Results for films with (11-20) faces: minimum direct gap and ionisation energy

Each row is one of 9 films with (11-20) faces. The columns hold the minimum direct gap and ionisation energy. We calculated them in the unnamed code with r2SCAN+D4. The geometry of each crystal was relaxed earlier, using PBEsol.

| crystal | crystal structure | film | minimum direct gap (eV) | ionisation energy (eV) |
|---|---|---|---|---|
| GaIn3N4(11-20) | R3m | 8.6 Å | 0.7 | 5.3 |
| GaInSb2(11-20) | R3m | 8.9 Å | 1.2 | 4.8 |
| In2AsP(11-20) | R3m | 10.6 Å | 1.2 | 5.2 |
| Al2GaAs3(11-20) | P3m1 | 10.0 Å | 1.3 | 5.5 |
| ZnHgSeS(11-20) | P3m1 | 8.1 Å | 1.6 | 5.9 |
| Zn2Hg3Te4Se(11-20) | R3m | 4.4 Å | 2.0 | 5.4 |
| InF3(11-20) | R-3c | 8.1 Å | 3.9 | 10.0 |
| Al2O3(11-20) | R-3 | 7.2 Å | 4.3 | 7.6 |
| Na3I2Br(11-20) | P-6m2 | 8.6 Å | 4.4 | 6.5 |

The largest minimum direct gap belongs to Na3I2Br(11-20) (4.4 eV). The smallest minimum direct gap belongs to GaIn3N4(11-20) (0.7 eV). Crystals with a higher ionisation energy tend to have a larger minimum direct gap as well.

Take InF3(11-20) and Na3I2Br(11-20). The ionisation energy of InF3(11-20) is higher, 10.0 eV against 6.5 eV. But its minimum direct gap is smaller, 3.9 eV against 4.4 eV. Among the crystals that contain gallium, 3 in all, the mean minimum direct gap is 1.1 eV. Among the others it is 2.9 eV.